Included here are 13 films with (110) faces, each with its mean nearest-neighbour distance and surface energy. The calculations were carried out in MACE 0.3.16 at the MACE-MPA-0 level.

| crystal | crystal structure | film | mean nearest-neighbour distance (Å) | surface energy (J/m²) |
|---|---|---|---|---|
| In(110) | bcc | 5.4 Å | 3.2934 | 0.359 |
| SrTe(110) | rock salt | 11.9 Å | 3.2906 | 0.602 |
| Au(110) | bcc | 11.7 Å | 2.8631 | 0.730 |
| ZrRu(110) | CsCl type | 9.1 Å | 2.7672 | 1.856 |
| HfOs(110) | CsCl type | 4.6 Å | 2.6833 | 2.354 |
| PbSnS2(110) | Pmc2_1 | 11.9 Å | 2.6736 | 0.149 |
| W2Si3Ge(110) | P4mm | 9.2 Å | 2.5536 | 1.748 |
| CoGe(110) | CsCl type | 12.2 Å | 2.4386 | 0.517 |
| AlCo(110) | CsCl type | 10.1 Å | 2.4356 | 2.105 |
| Ba2YNbO6(110) | Fm-3m | 12.0 Å | 2.1832 | 1.210 |
| InAlN2(110) | I-42d | 6.6 Å | 1.9118 | 1.667 |
| TiO2(110) | rutile | 6.5 Å | 1.8633 | 0.233 |
| Mn2As2O7(110) | C2/m | 10.4 Å | 1.7947 | 0.418 |

There is no discernible trend connecting surface energy with mean nearest-neighbour distance in this set.